The effective hole mass, effective electron mass and minimum direct gap shown for these 6 crystals that contain cadmium come from PBE calculations run in FLEUR. Relaxation of the crystal structures was done first, with r2SCAN. Mean atomic masses come from the chemical formulas, not from the calculations.

| crystal | structure | mean atomic mass (u) | hole mass (mₑ) | electron mass (mₑ) | minimum direct gap (eV) |
|---|---|---|---|---|---|
| InCdS2Cl | P2/m | 65 | 1.0 | 0.2 | 0.78 |
| CdPbSe2 | P-4m2 | 119 | 0.7 | 0.3 | 1.15 |
| CdTe | zinc blende | 120 | 0.1 | 0.1 | 0.66 |
| CdF2 | fluorite | 50 | 2.9 | 0.4 | 3.57 |
| AlCdS2Cl | P2/m | 48 | 0.9 | 0.2 | 1.56 |
| ScCdS2Cl | P2/m | 51 | 0.5 | 0.3 | 1.21 |

Of the crystals listed, CdF2 has the largest minimum direct gap, at 3.57 eV, and CdTe the smallest, at 0.66 eV. Where the minimum direct gap is larger, the mean atomic mass is usually lower. CdPbSe2 has a larger minimum direct gap than InCdS2Cl (1.15 eV against 0.78 eV). Its mean atomic mass, at 119 u, is nevertheless higher than the 65 u of InCdS2Cl.